In the table that follows, 11 crystals that contain caesium are listed together with their effective hole mass and band gap. These values were not measured but calculated, with PBEsol in VASP 6.6.1. The calculations started from structures that had already been relaxed with PBE.

| crystal | structure | hole mass (mₑ) | band gap (eV) |
|---|---|---|---|
| Cs4NbBiCl12 | R-3m | 3.286 | 0.6 |
| CsKTeCl6 | F-43m | 2.381 | 2.6 |
| Cs5AgS3 | P-62m | 2.249 | 0.9 |
| Cs5AgSe2S | Cm | 2.211 | 0.8 |
| CsAg3O2 | P-3m1 | 0.747 | 1.4 |
| CsCdIF2 | Pmmm | 0.704 | 2.0 |
| CsTlBrCl | P4mm | 0.594 | 2.9 |
| Cs2Au2Br5F | Fmm2 | 0.361 | 1.0 |
| Cs2RbPb3I9 | P-3m1 | 0.148 | 1.4 |
| Cs2SnPbI5Cl | Pmmm | 0.108 | 1.0 |
| Cs2RbGe3I9 | P-3m1 | 0.061 | 0.6 |

Between the band gap and the effective hole mass, no clear relation could be made out for these crystals. As a rule, PBEsol underestimates band gaps compared with measurement.